The table lists the minimum direct gap, volume per atom and density of 13 crystals that contain antimony, calculated with r2SCAN in VASP 6.6.1.

| crystal | minimum direct gap (eV) | volume per atom (Å³) | density (g/cm³) |
|---|---|---|---|
| SbO2 (C2/c) | 2.80 | 12.825 | 6.6 |
| Ba2InSbO6 (Fm-3m) | 1.58 | 14.273 | 7.1 |
| B2SbP (P3m1) | 1.36 | 14.809 | 4.9 |
| CsLaSb2O7 (P4/mmm) | 0.82 | 15.828 | 6.0 |
| B3Sb2As (P3m1) | 1.17 | 16.702 | 5.8 |
| Ga6SbAsP4 (C222) | 1.15 | 21.927 | 4.7 |
| Ag6SbPS6 (R3) | 1.87 | 21.983 | 5.4 |
| Al2Ga2SbAs2P (Aem2) | 1.16 | 23.630 | 4.4 |
| Y3Au3Sb4 (I-43d) | 0.89 | 24.300 | 9.2 |
| AlGa3Sb2P2 (Amm2) | 0.57 | 24.403 | 4.6 |
| Mg2SbBr (R-3m) | 0.79 | 26.678 | 3.9 |
| AlIn3Sb4 (Amm2) | 0.44 | 33.683 | 5.3 |
| RbSb2 (C2/m) | 0.92 | 41.502 | 4.4 |

- The largest volume per atom in the table belongs to RbSb2 (41.502 Å³), the smallest volume per atom to SbO2 (12.825 Å³).
- Minimum direct gap and volume per atom are negatively correlated in this set: crystals whose minimum direct gap is larger mostly have a smaller volume per atom.
- The trend does not hold for Al2Ga2SbAs2P and CsLaSb2O7. Although the minimum direct gap of Al2Ga2SbAs2P, 1.16 eV, is larger than that of CsLaSb2O7, 0.82 eV, the volume per atom of Al2Ga2SbAs2P (23.630 Å³) is larger than that of CsLaSb2O7 (15.828 Å³).
- For the crystals that contain oxygen, 3 in number, the volume per atom averages 14.309 Å³. The others average 24.962 Å³.

Not all of these crystals are necessarily makeable, and calculations of this kind do not decide the matter. Some exist only on paper.